Here we list 12 crystals of space group Pm together with their volume per atom and density. The values are results of PBEsol calculations that we run in VASP 6.6.1. The mean atomic mass is not a calculated result. It follows from the formula.

| crystal | volume per atom (Å³) | density (g/cm³) | mean atomic mass (u) |
|---|---|---|---|
| K16H | 67.3 | 0.9 | 36.9 |
| CsI | 47.6 | 4.5 | 129.9 |
| K8Pt4H | 33.3 | 4.2 | 84.2 |
| Y | 31.1 | 4.7 | 88.9 |
| LaTlS2 | 25.7 | 6.6 | 101.9 |
| Sn2Se3S | 25.3 | 5.5 | 84.4 |
| K2AuH3 | 17.3 | 4.5 | 46.4 |
| GaIn3N4 | 14.4 | 6.8 | 58.8 |
| MgGaF5 | 13.3 | 3.4 | 27.0 |
| HfC | 12.9 | 12.2 | 95.3 |
| GaAl3N4 | 10.7 | 4.0 | 25.8 |
| Be16H | 7.7 | 1.8 | 8.5 |

- The density ranges from 0.9 g/cm³ for K16H to 12.2 g/cm³ for HfC.
- The table shows a tendency for density and mean atomic mass to rise together.
- One departure is seen for GaIn3N4, whose density of 6.8 g/cm³ is higher than the 4.5 g/cm³ of CsI, while its mean atomic mass of 58.8 u is lower than the 129.9 u of CsI.
- A larger volume per atom explains why CsI falls behind GaIn3N4 in density despite heavier atoms. The volumes per atom are 47.6 Å³ for CsI and 14.4 Å³ for GaIn3N4.
- For the 4 crystals that contain hydrogen, the mean density is 2.9 g/cm³. For all others it is 6.0 g/cm³.